**Effective electron mass and effective hole mass of crystals of space group P3m1**

For 7 crystals of space group P3m1, the effective electron mass and effective hole mass are given in the following table. The values were obtained from calculations with WC in FLEUR MaX-R8.1. The crystal structures used here had been relaxed beforehand with a different method, PBE. No calculation is needed for the mean atomic mass, since it follows from the formula of each crystal.

| crystal | mean atomic mass (u) | electron mass (mₑ) | hole mass (mₑ) |
|---|---|---|---|
| TiSiC2 | 24.99 | 0.9 | 0.688 |
| ZnSiN2 | 30.37 | 0.2 | 0.590 |
| GaAlN2 | 31.18 | 0.2 | 0.643 |
| Si2SnC3 | 35.15 | 0.3 | 0.482 |
| Al2GaP3 | 36.10 | 0.3 | 0.276 |
| ZnBeTeSe | 70.24 | 0.1 | 0.312 |
| LuBiO3 | 86.39 | 0.4 | 0.555 |

The smallest effective hole mass in this set, 0.276 mₑ, belongs to Al2GaP3, and the largest effective hole mass, 0.688 mₑ, belongs to TiSiC2. It can be seen that mean atomic mass and effective hole mass mostly run in opposite directions: the crystals with a higher mean atomic mass usually have a smaller effective hole mass. The trend does not hold everywhere. Compared with Al2GaP3, LuBiO3 has a higher mean atomic mass (86.39 u against 36.10 u), but its effective hole mass is larger (0.555 mₑ against 0.276 mₑ).